Calculated maximum shift of a host atom, maximum atomic spin moment and defect formation energy of point defects in crystals that contain silicon

Take 9 point defects in crystals that contain silicon. Their maximum shift of a host atom, maximum atomic spin moment and defect formation energy, as listed below, were obtained from PBE calculations in VASP.

| crystal | crystal structure | defect | max. shift of a host atom (Å) | max. spin moment of an atom (μB) | defect formation energy (eV) |
|---|---|---|---|---|---|
| SiO2 | Pbcn | Si vacancy, cell of 23 atoms | 0.161 | 0.455 | 12.95 |
| SiSn3O8 | C2/m | Sn vacancy (site 2 of 2), cell of 35 atoms | 0.235 | 0.501 | 10.09 |
| Si3N4 | P31c | N-on-Si antisite (site 2 of 2), cell of 28 atoms | 0.252 | 0.351 | 7.10 |
| Si2GeN4 | Pm | N vacancy (site 2 of 8), cell of 27 atoms | 0.388 | 0.198 | 3.90 |
| Si2CN4 | Aea2 | H interstitial, cell of 29 atoms | 0.263 | 0.288 | 2.71 |
| CoCu2SiS4 | I-42m | Si-on-Cu antisite, cell of 32 atoms | 0.115 | 1.811 | 1.47 |
| Co4Si3Ge | R3 | Co-on-Ge antisite, cell of 32 atoms | 0.098 | 1.786 | 1.02 |
| FeCo2Si | Heusler | Co vacancy, cell of 31 atoms | 0.131 | 2.802 | 0.71 |
| VNiSi | half-Heusler | Ni-on-V antisite, cell of 24 atoms | 0.098 | 0.498 | -0.02 |

The Co vacancy in FeCo2Si has the largest maximum atomic spin moment here, 2.802 μB. The N vacancy in Si2GeN4 has the smallest, 0.198 μB. The maximum shift of a host atom and the maximum atomic spin moment tend to go opposite ways. A larger maximum shift of a host atom usually comes with a smaller maximum atomic spin moment. There can be exceptions. Compare the Co vacancy in FeCo2Si with the Ni-on-V antisite in VNiSi. The maximum shift of a host atom is 0.131 Å for the Co vacancy in FeCo2Si and 0.098 Å for the Ni-on-V antisite in VNiSi. The maximum atomic spin moment is 2.802 μB for the Co vacancy in FeCo2Si and 0.498 μB for the Ni-on-V antisite in VNiSi. So here the trend breaks, since the maximum atomic spin moment of the Co vacancy in FeCo2Si is larger.

The defects here are neutral. Their energies are for atoms exchanged with the pure elements.